## Computed degree of spin polarisation near the Fermi level, Fermi velocity and maximum atomic spin moment of crystals of space group P3m1

The values of degree of spin polarisation near the Fermi level, Fermi velocity and maximum atomic spin moment below were calculated, not measured. They cover 13 crystals of space group P3m1 and were obtained with SCAN in VASP 6.6.1. These calculations start from structures already relaxed with PBE. The mean atomic mass is not a result of the calculations. It follows from the formula.

```
crystal   degree of spin polarisation (%)  mean atomic mass (u)  mean Fermi velocity (×10⁵ m/s)  max. spin moment of an atom (μB)
Co2NCl                               0.80                  41.8                           1.602                             2.072
MnFe2Co                             45.94                  56.4                           2.505                             2.872
TaCrCo                              11.16                  97.3                           2.648                             2.447
MnFe2Ni                             54.70                  56.3                           2.747                             3.040
MnFe2Pt                             62.96                  90.4                           3.067                             3.569
Fe2NiPt                             65.49                  91.4                           3.277                             3.020
TaCoMo                               0.57                 111.9                           3.984                             1.958
TaCrN2                               3.78                  65.2                           3.987                             2.141
TaCoRe                              37.04                 142.0                           4.455                             1.982
NiCu2Pt                             39.70                  95.2                           4.971                             1.051
FeRhBiAs                            19.83                 110.7                           5.084                             2.694
NiAg2Pt                             30.88                 117.4                           6.280                             1.106
MnRhBiAs                            46.12                 110.4                           6.557                             4.021
```

Where the Fermi velocity is higher, the mean atomic mass is usually higher too. The tendency does not hold for TaCrN2 and TaCrCo. TaCrN2 has a higher Fermi velocity (3.987 ×10⁵ m/s vs. 2.648 ×10⁵ m/s). Its mean atomic mass is nonetheless lower (65.2 u vs. 97.3 u). A similar Fermi velocity does not mean a similar mean atomic mass. TaCoMo and TaCrN2 have 3.984 ×10⁵ m/s and 3.987 ×10⁵ m/s, but 111.9 u and 65.2 u.